Calculations with PET-OMAD-S in UPET yield the mean nearest-neighbour distance and formation energy of the 12 crystals that contain arsenic in the table. Only the mean atomic mass is taken directly from the formula.

| crystal | mean atomic mass (u) | mean nearest-neighbour distance (Å) | formation energy (eV/atom) |
|---|---|---|---|
| AsTe (P6_3/mmc) | 101 | 2.872 | 0.28 |
| InBAsP (P3m1) | 58 | 2.144 | 0.13 |
| VZn2BAs4 (I-4) | 62 | 2.209 | 0.09 |
| In2SbAs (I-42d) | 107 | 2.691 | −0.13 |
| In2CdSnAs3P (P1) | 90 | 2.575 | −0.13 |
| Al8Sb7As (Fmm2) | 71 | 2.603 | −0.15 |
| Al2In2BiAs3 (Amm2) | 90 | 2.555 | −0.17 |
| AlGa3Sb2As2 (Pmm2) | 79 | 2.523 | −0.21 |
| AlGa3As2N2 (Cmm2) | 52 | 2.102 | −0.28 |
| Al2AsP (P-4m2) | 40 | 2.399 | −0.49 |
| Ta6AsP5 (P-62m) | 110 | 2.512 | −0.84 |
| Nb4AsP3 (Fdd2) | 67 | 2.525 | −1.00 |

No crystal in the table exceeds the mean nearest-neighbour distance of AsTe (2.872 Å), and none falls below that of AlGa3As2N2 (2.102 Å). On the whole, the mean nearest-neighbour distance rises with the mean atomic mass, though not in every case. The tendency does not hold for Ta6AsP5 and Al8Sb7As: the mean atomic mass of Ta6AsP5 is higher (110 u against 71 u), but its mean nearest-neighbour distance, 2.512 Å, is smaller than that of Al8Sb7As, 2.603 Å.